The table below lists the volume per atom, band gap and elastic constant C12 of 8 crystals that contain arsenic, all of which I calculated with PBE+D3(BJ) in SIESTA 5.4.2.

| crystal | structure | volume per atom (Å³) | band gap (eV) | C12 (GPa) |
|---|---|---|---|---|
| RbLuAsI | R3m | 33.22 | 2.036 | 19 |
| Al2AsP | R3m | 21.78 | 1.381 | 50 |
| Mg2AsCl | P3m1 | 22.84 | 1.367 | 37 |
| KSr2AsBr2 | P-6m2 | 33.52 | 0.815 | 23 |
| KSr2AsCl2 | P-6m2 | 31.11 | 0.721 | 25 |
| Al2SbAs | P3m1 | 26.25 | 0.405 | 42 |
| Ga4SbAsP2 | P-42m | 23.36 | 0.315 | 47 |
| InBAsP | R3m | 19.60 | 0.208 | 44 |

The elastic constant C12 ranges from 19 GPa for RbLuAsI to 50 GPa for Al2AsP. Where one crystal has a larger volume per atom than another, its elastic constant C12 is usually lower. Compare Al2AsP and InBAsP. Although the volume per atom of Al2AsP (21.78 Å³) is larger than that of InBAsP (19.60 Å³), the elastic constant C12 of Al2AsP (50 GPa) is higher than that of InBAsP (44 GPa). Averaged over the 3 crystals that contain phosphorus, the elastic constant C12 comes to 47 GPa, against 29 GPa for the rest.